Calculations with PBEsol in the unnamed code gave the density, bulk modulus, volume per atom and maximum zone-centre phonon frequency without LO shift of 8 crystals that contain copper, which are listed in the table.

```
crystal           density (g/cm³)  bulk modulus (GPa)  volume per atom (Å³)  max. phonon at Γ, no LO shift (cm⁻¹)
InCuAu2 (P4/mmm)             14.3              138.40                16.586                                   162
CuIrMo2 (Pmm2)               13.3              285.23                13.995                                   254
CuAuSn (R-3m)                11.2              101.61                18.712                                   200
CuAu2Sn3 (R-3c)              10.6               91.43                21.234                                   207
TiCuAgRu (I-4m2)              9.5              186.93                13.952                                   244
CuPd2Sn3 (R-3c)               9.1              113.34                19.331                                   229
In2CuAg (P-3m1)               8.3               76.69                20.131                                   203
CuSn4 (Ccce)                  7.7               61.57                23.338                                   159
```

Of all entries, CuIrMo2 had the highest bulk modulus, at 285.23 GPa, and CuSn4 the lowest, at 61.57 GPa. A larger volume per atom tended to go with a lower bulk modulus in this table. CuIrMo2 and TiCuAgRu did not fit this. The volume per atom of CuIrMo2 was larger (13.995 Å³ against 13.952 Å³), but its bulk modulus, 285.23 GPa, was higher than the 186.93 GPa of TiCuAgRu.